Listed below are the calculated transverse speed of sound and c-axis product of resistivity and mean free path of 8 crystals that contain ruthenium. The calculations were done with PBEsol in the unnamed code.

```
crystal   structure  transverse speed of sound (km/s)  c-axis product of resistivity and mean free path (×10⁻¹⁶ Ω m²)
Ti2NbRu3     P4/mmm                              3.29                                                            25.0
AlRhRuW        P4mm                              3.27                                                             8.9
ZrHfRuN3       P3m1                              3.96                                                            10.1
AlRu3Mo2     P4/mmm                              3.34                                                            12.0
Ti2CuRu        P4mm                              3.06                                                             8.6
AuRu        WC type                              1.98                                                             4.4
TiNbRu2      P4/mmm                              3.07                                                            11.9
Ta2RuN3       P-62m                              2.79                                                             9.8
```

Of all entries, ZrHfRuN3 shows the highest transverse speed of sound, at 3.96 km/s, while AuRu shows the lowest transverse speed of sound, at 1.98 km/s. Looking down the table, one sees that the c-axis product of resistivity and mean free path mostly follows the transverse speed of sound: crystals with a higher transverse speed of sound usually have a larger c-axis product of resistivity and mean free path. ZrHfRuN3 is an exception to this trend: its transverse speed of sound is higher than that of Ti2NbRu3 (3.96 km/s against 3.29 km/s), yet its c-axis product of resistivity and mean free path is smaller (10.1 ×10⁻¹⁶ Ω m² against 25.0 ×10⁻¹⁶ Ω m²).